**Calculated ionisation energy and electron affinity across sheets that contain molybdenum**

For 7 sheets that contain molybdenum, the ionisation energy and electron affinity listed here were calculated with PBEsol, using GPAW. All structures had first been relaxed with rev-vdW-DF2.

\begin{tabular}{lrrr}
\hline
crystal & form & ionisation energy (eV) & electron affinity (eV) \\
\hline
WMoTe2Se2 & single layer & 4.957 & 3.7 \\
WMoTe3Se & 2 layers & 4.605 & 3.7 \\
WMoTe4 & 2 layers & 4.735 & 3.8 \\
MoTe2 & 3 layers & 4.840 & 4.0 \\
MoS2 & single layer & 5.976 & 4.2 \\
MoCl3 & single layer & 5.304 & 4.9 \\
MoO3 & 3 layers & 8.455 & 6.8 \\
\hline
\end{tabular}

The ionisation energy ranges from 4.605 eV for WMoTe3Se to 8.455 eV for MoO3. Crystals with a larger electron affinity mostly have a higher ionisation energy as well. For WMoTe4, the electron affinity of 3.8 eV exceeds the 3.7 eV of WMoTe2Se2, yet its ionisation energy is lower, 4.735 eV against 4.957 eV, contrary to the trend. Splitting the table, the 4 crystals that contain tellurium average 4.784 eV in ionisation energy, and the rest 6.578 eV.